**Calculated mean nearest-neighbour distance, density and formation energy for crystals that contain cobalt**

The table below gives the mean nearest-neighbour distance, density and formation energy of 16 crystals that contain cobalt, calculated with PET-OMat-S in UPET 0.3.1. The column for mean atomic mass follows from each formula alone and is independent of the calculations.

| crystal | structure | mean nearest-neighbour distance (Å) | density (g/cm³) | mean atomic mass (u) | formation energy (eV/atom) |
|---|---|---|---|---|---|
| Ti2TaNbCo8 | P3m1 | 2.4778 | 9.369 | 70.09 | -0.2525 |
| Co3Ir3W2 | Amm2 | 2.5943 | 17.391 | 140.14 | -0.2200 |
| Fe3CoNi2 | Pmmm | 2.5070 | 8.483 | 57.31 | -0.0231 |
| CoNi3Si4 | R3 | 2.3443 | 6.411 | 43.42 | -0.4534 |
| CoPt7Si8 | Pm | 2.3890 | 11.525 | 103.07 | -0.6524 |
| Co2Cu2Pt | R3m | 2.5516 | 11.680 | 88.01 | 0.0954 |
| Co3NiRu | R3m | 2.4963 | 9.617 | 67.31 | 0.1148 |
| GaTlFe2Co4 | R-3m | 2.4432 | 10.101 | 77.69 | 0.0763 |
| In2Co3Te2 | R-3m | 2.5648 | 8.183 | 94.52 | 0.0264 |
| Nb2Co3Mo3 | Amm2 | 2.5747 | 9.264 | 81.31 | 0.1770 |
| CoPd3 | Cu3Au type | 2.7313 | 10.896 | 94.55 | 0.0372 |
| CoRu | R-3m | 2.5807 | 10.697 | 80.00 | 0.1950 |
| CoNiB2 | P4/mmm | 2.1454 | 7.423 | 34.81 | 0.0130 |
| Co5NiP3 | Amm2 | 2.1991 | 7.667 | 49.59 | -0.5132 |
| Co4Si3Ge | Im-3m | 2.4436 | 7.256 | 49.08 | -0.2873 |
| CoCu3Ag | Imm2 | 2.5444 | 9.211 | 71.49 | 0.2013 |

At 2.7313 Å, the mean nearest-neighbour distance of CoPd3 exceeds that of every other entry, and at 2.1454 Å, the mean nearest-neighbour distance of CoNiB2 is below all the rest. Taken as a whole, the table suggests that a higher mean atomic mass usually accompanies a larger mean nearest-neighbour distance. One departure from the trend involves CoCu3Ag and CoPt7Si8. The mean nearest-neighbour distance is 2.5444 Å for CoCu3Ag and 2.3890 Å for CoPt7Si8, whereas the mean atomic mass is 71.49 u and 103.07 u respectively, so the mean atomic mass of CoCu3Ag is lower despite its larger mean nearest-neighbour distance. Co3Ir3W2 and CoRu are practically level in mean nearest-neighbour distance, with 2.5943 Å and 2.5807 Å, yet their mean atomic mass differs clearly, being 140.14 u for the former and 80.00 u for the latter.